Calculated density of states near the Fermi level, volume per atom and density of crystals of space group I4/mmm

For 8 crystals of space group I4/mmm, the density of states near the Fermi level, volume per atom and density were calculated with r2SCAN using VASP, and the results are collected below. Unlike the calculated columns, the mean atomic mass comes from the formula.

```
crystal   DOS within 0.2 eV of the Fermi level (states/eV per atom)  volume per atom (Å³)  mean atomic mass (u)  density (g/cm³)
TiGa3                                                          0.33                  15.5                 64.26            6.906
SrIn4                                                          0.23                  29.2                109.38            6.212
SrCu2Ge2                                                       0.31                  18.4                 71.99            6.485
Zn2SnO3                                                        0.11                  12.3                 49.58            6.683
Lu2CuO4                                                        0.10                  11.8                 68.21            9.600
Ta2VC3                                                         0.38                  10.6                 74.81           11.742
Nb3Cu4                                                         0.64                  14.6                 76.13            8.644
Hf2Si3N5                                                       0.18                  10.2                 51.13            8.302
```

Hf2Si3N5 sits at the bottom of the volume per atom range with 10.2 Å³, and SrIn4 at the top with 29.2 Å³. In most cases, the higher the density, the smaller the volume per atom. Lu2CuO4 runs against this trend: its density is higher than that of Hf2Si3N5 (9.600 g/cm³ against 8.302 g/cm³), yet its volume per atom is larger (11.8 Å³ against 10.2 Å³). Although Lu2CuO4 has the larger volume per atom, its density exceeds that of Hf2Si3N5. Its mean atomic mass of 68.21 u, compared with 51.13 u for Hf2Si3N5, accounts for this.